The table lists 13 crystals that contain aluminium with their density, Poisson's ratio and longitudinal speed of sound. All values were calculated with PET-MAD-S 1.6 in UPET 0.3.1.

\begin{tabular}{lrrrr}
\hline
crystal & structure & density (g/cm³) & Poisson's ratio & longitudinal speed of sound (km/s) \\
\hline
AlP & zinc blende & 2.345 & 0.2503 & 7.821 \\
AlB2P3 & I-4m2 & 2.749 & 0.1983 & 9.614 \\
TiAl & P4/mmm & 3.861 & 0.2412 & 7.348 \\
AlCd2AgS4 & Pmn2\_1 & 4.351 & 0.3693 & 4.433 \\
Al3Ga3PN5 & P3m1 & 4.473 & 0.2802 & 7.898 \\
Al2GaSb2As & I-4m2 & 4.531 & 0.2565 & 4.662 \\
LiAlCd2Se4 & I-42m & 4.604 & 0.3139 & 3.817 \\
Y2Sc5AlN8 & P4/mmm & 4.724 & 0.1855 & 8.892 \\
Al3B3Sb5P & P3m1 & 4.732 & 0.2424 & 5.294 \\
AlGa4N5 & R3m & 5.580 & 0.2517 & 7.876 \\
InAlN2 & P4/mmm & 6.635 & 0.2334 & 7.925 \\
AlCuAg2 & Pmm2 & 8.417 & 0.3472 & 4.319 \\
Hf6Al2CN & C2/m & 11.303 & 0.2160 & 4.719 \\
\hline
\end{tabular}

The longitudinal speed of sound is highest for AlB2P3 (9.614 km/s) and lowest for LiAlCd2Se4 (3.817 km/s). The longitudinal speed of sound and the Poisson's ratio tend to move in opposite directions. A higher longitudinal speed of sound usually comes with a lower Poisson's ratio. An exception to the trend: Al3Ga3PN5 has a higher longitudinal speed of sound than Hf6Al2CN (7.898 km/s against 4.719 km/s), but a higher Poisson's ratio (0.2802 against 0.2160).